# Work function, mean nearest-neighbour distance and surface energy across films that contain palladium

For this table we took 10 films that contain palladium and ran PBEsol calculations in the unnamed code to get their work function, mean nearest-neighbour distance and surface energy.

| crystal | crystal structure | film | work function (eV) | mean nearest-neighbour distance (Å) | surface energy (J/m²) |
|---|---|---|---|---|---|
| AuPd(110) | P4/mmm | 12.0 Å | 5.42 | 2.79 | 1.6 |
| La2CdPd2(101) | P4/mbm | 3.5 Å | 2.65 | 2.74 | 1.1 |
| TaPd8(100) | I4/mmm | 16.5 Å | 4.82 | 2.69 | 2.1 |
| ScInPdPt(110) | F-43m | 4.6 Å | 3.92 | 2.65 | 1.3 |
| PdRu3(111) | Cu3Au type | 4.4 Å | 5.26 | 2.55 | 2.3 |
| TiPdGe(10-10) | P-62m | 7.6 Å | 4.35 | 2.53 | 1.8 |
| Cu4Pd(010) | I4/m | 7.3 Å | 4.73 | 2.50 | 1.8 |
| Ni4Pd(10-11) | R-3m | 6.6 Å | 4.91 | 2.39 | 2.3 |
| NiPdSiGe(100) | Pmn2_1 | 5.1 Å | 4.51 | 2.31 | 1.6 |
| GaNiPdAs(100) | Pmn2_1 | 3.5 Å | 4.52 | 2.29 | 1.2 |

Of all the crystals, AuPd(110) had the largest work function, 5.42 eV, and La2CdPd2(101) had the smallest work function, 2.65 eV. There was a rough trend: a larger work function tended to come with a higher surface energy. One exception was AuPd(110) against TaPd8(100). AuPd(110) had the larger work function (5.42 eV against 4.82 eV), yet its surface energy was lower, 1.6 J/m² against 2.1 J/m².